We ran PBEsol in Quantum ESPRESSO on 14 crystals that contain tellurium. What came out is the formation energy and density of states near the Fermi level you see in the table. The mean atomic mass is here for reference. It's fixed by the formula, not computed.

| crystal | structure | formation energy (eV/atom) | DOS within 0.2 eV of the Fermi level (states/eV per atom) | mean atomic mass (u) |
|---|---|---|---|---|
| SbTe | P6_3/mmc | 0.2284 | 0.713 | 125 |
| Ga2GeTe4 | I-4m2 | -0.0718 | 0.535 | 103 |
| PtPb3TeSe3 | P4/mmm | -0.1854 | 0.333 | 148 |
| HgPbTeSe | R3m | -0.2258 | 0.287 | 154 |
| PtPbTeSe | R3m | -0.2428 | 0.426 | 152 |
| VPtTe4 | P2/m | -0.2528 | 0.597 | 126 |
| CdSn4Te3S2 | I4mm | -0.3137 | 0.205 | 103 |
| In5Te3S2 | I4/mmm | -0.3207 | 0.392 | 102 |
| CdSnTeSe | R3m | -0.3495 | 0.216 | 109 |
| TaTe2 | C2/m | -0.3560 | 0.356 | 145 |
| Nb5Te4 | I4/m | -0.3998 | 0.599 | 108 |
| Nb2Te3 | C2/m | -0.4457 | 0.635 | 114 |
| Sr2CdTeS6 | I4/m | -0.8322 | 0.175 | 61 |
| Li2Nb2Te3O3 | R3 | -1.2507 | 0.517 | 63 |

For the density of states near the Fermi level, the two ends are SbTe at 0.713 states/eV per atom and Sr2CdTeS6 at 0.175 states/eV per atom. Sort by the formation energy and look at the density of states near the Fermi level. It jumps around. No clear relation. There are 3 crystals here that contain cadmium. On average their density of states near the Fermi level is 0.199 states/eV per atom, against 0.490 states/eV per atom for the remaining ones.